**Calculated longitudinal speed of sound, mean nearest-neighbour distance, shear modulus and transverse speed of sound of crystals of two elements**

For each of 18 crystals of two elements, the table lists the longitudinal speed of sound, mean nearest-neighbour distance, shear modulus and transverse speed of sound. These are computed values, obtained with PBEsol as implemented in VASP 6.6.1.

| crystal | structure | longitudinal speed of sound (km/s) | mean nearest-neighbour distance (Å) | shear modulus (GPa) | transverse speed of sound (km/s) |
|---|---|---|---|---|---|
| Si7C | Amm2 | 8.598 | 2.14 | 62.1 | 4.982 |
| La2O3 | P-3m1 | 5.190 | 2.42 | 44.1 | 2.549 |
| BeS2 | Cccm | 5.468 | 2.08 | 14.8 | 2.749 |
| TaPd | P4/mmm | 4.778 | 2.78 | 86.1 | 2.385 |
| MgO | wurtzite | 7.715 | 1.97 | 41.1 | 3.811 |
| CaSe | rock salt | 5.023 | 2.94 | 34.7 | 2.983 |
| PdRh | P4/mmm | 5.576 | 2.70 | 103.2 | 2.884 |
| SiSb | rock salt | 5.033 | 2.80 | 47.3 | 2.881 |
| SeO3 | R-3c | 7.312 | 1.83 | 124.0 | 4.787 |
| WN2 | P-6m2 | 7.506 | 1.64 | 239.8 | 4.397 |
| HfW2 | cubic Laves | 4.670 | 2.82 | 97.8 | 2.415 |
| NbMo3 | Immm | 6.370 | 2.72 | 111.7 | 3.343 |
| NbSb2 | C2/m | 5.005 | 2.84 | 76.4 | 3.015 |
| Si3N4 | Fd-3m | 12.716 | 1.81 | 254.7 | 7.971 |
| GaP | rock salt | 5.318 | 2.55 | 32.3 | 2.522 |
| TeO3 | R-3c | 6.106 | 1.94 | 100.5 | 4.013 |
| ZrAg | R-3m | 3.945 | 2.96 | 22.4 | 1.614 |
| InCu3 | Cu3Au type | 4.497 | 2.68 | 42.2 | 2.130 |

Of the crystals in the table, ZrAg has the largest mean nearest-neighbour distance (2.96 Å) and WN2 the smallest (1.64 Å). Crystals with a larger mean nearest-neighbour distance mostly have a lower longitudinal speed of sound.

Compare CaSe with InCu3. The mean nearest-neighbour distance of CaSe is larger (2.94 Å against 2.68 Å), while its longitudinal speed of sound is higher (5.023 km/s against 4.497 km/s), contrary to the tendency. NbMo3 and La2O3 form a further exception. Of the two, NbMo3 has the larger mean nearest-neighbour distance, 2.72 Å versus 2.42 Å for La2O3. Its longitudinal speed of sound, however, is higher: 6.370 km/s for NbMo3 and 5.190 km/s for La2O3. Compare SeO3 and Si3N4. Their mean nearest-neighbour distance is close (1.83 Å against 1.81 Å), their longitudinal speed of sound is not (7.312 km/s against 12.716 km/s).